Calculated electron affinity, ionisation energy and minimum direct gap for films with (110) faces

For 7 films with (110) faces, the electron affinity, ionisation energy and minimum direct gap given below were calculated with rev-vdW-DF2 using VASP. All structures were taken after a relaxation with PBE.

| crystal | crystal structure | film | electron affinity (eV) | ionisation energy (eV) | minimum direct gap (eV) |
|---|---|---|---|---|---|
| GeSn(110) | zinc blende | 4.4 Å, H-capped | 3.75 | 5.1 | 1.6 |
| LuN(110) | rock salt | 10.1 Å | 2.77 | 3.4 | 0.6 |
| YPbPS(110) | P4/mmm | 5.8 Å | 3.08 | 3.4 | 0.6 |
| ScAlN2(110) | P4/mmm | 4.3 Å | 2.86 | 3.8 | 0.9 |
| Sc2AlN3(110) | I4/mmm | 8.8 Å | 3.14 | 3.9 | 0.8 |
| LiInTe2(110) | I-42d | 4.6 Å | 4.08 | 5.7 | 1.7 |
| SnS(110) | Pnma | 3.8 Å | 4.40 | 5.4 | 1.1 |

Crystals with a higher ionisation energy mostly have a larger minimum direct gap as well. For Sc2AlN3(110) and ScAlN2(110), the ionisation energy is 3.9 eV and 3.8 eV, and the minimum direct gap is 0.8 eV and 0.9 eV. Here the crystal with the higher ionisation energy has the smaller minimum direct gap, against the tendency. The 3 crystals that contain nitrogen have a mean ionisation energy of 3.7 eV, the others one of 4.9 eV.